For 11 crystals of space group P3m1 that contain selenium, band gap, lattice parameter a and elastic constant C13 were calculated with PBEsol in VASP and are tabulated below. Band gaps from PBEsol are usually smaller than measured ones.

| crystal | band gap (eV) | a (Å) | C13 (GPa) |
|---|---|---|---|
| CdHg2Te2Se | 0.00 | 4.519 | 30.4 |
| MgHgTeSe | 0.00 | 4.448 | 30.9 |
| ZnCd2Te2Se | 0.34 | 4.389 | 31.9 |
| ZnHgTeSe | 0.00 | 4.309 | 33.0 |
| Mg2Cd2TeSe3 | 0.89 | 4.343 | 33.5 |
| Be2Cd2TeSe3 | 1.11 | 4.021 | 37.5 |
| Hg4Se3S | 0.00 | 4.299 | 37.9 |
| GaIn2Te2Se | 0.00 | 4.219 | 39.3 |
| Cd4Se3S | 0.57 | 4.262 | 39.6 |
| Zn4Se3S | 1.33 | 3.932 | 39.9 |
| Sn3TeSeS | 0.00 | 4.241 | 41.4 |

Where the elastic constant C13 is higher, the lattice parameter a is usually smaller. The trend does not hold for Cd4Se3S and Be2Cd2TeSe3: with a higher elastic constant C13 (39.6 GPa against 37.5 GPa), Cd4Se3S has a larger lattice parameter a (4.262 Å against 4.021 Å).